The table lists the band gaps of 10 crystals that contain arsenic, calculated with PBE in SIESTA. Structure relaxation had been done earlier with PBEsol. Unlike the other columns, the mean atomic mass came from the formula rather than from the calculations.

```
crystal            mean atomic mass (u)  band gap (eV)
CdAs2O6 (P-31m)                    39.8          2.090
AlGa2As2P (Cm)                     57.9          1.489
AlGa3AsP3 (R3m)                    50.5          1.377
Al2Ga2SbAs3 (C2)                   67.5          0.935
Al4SbAs3 (R3m)                     56.8          0.741
LiAsSe2 (Cc)                       60.0          0.492
RbMg4ScAs4 (P2/m)                  52.7          0.432
AlGa6SbAs6 (Cm)                    72.6          0.410
CsAsO2 (P6_3/mmc)                  60.0          0.000
B4AsN3 (Pmm2)                      20.0          0.000
```

The mean atomic mass and the band gap showed no evident connection across these crystals.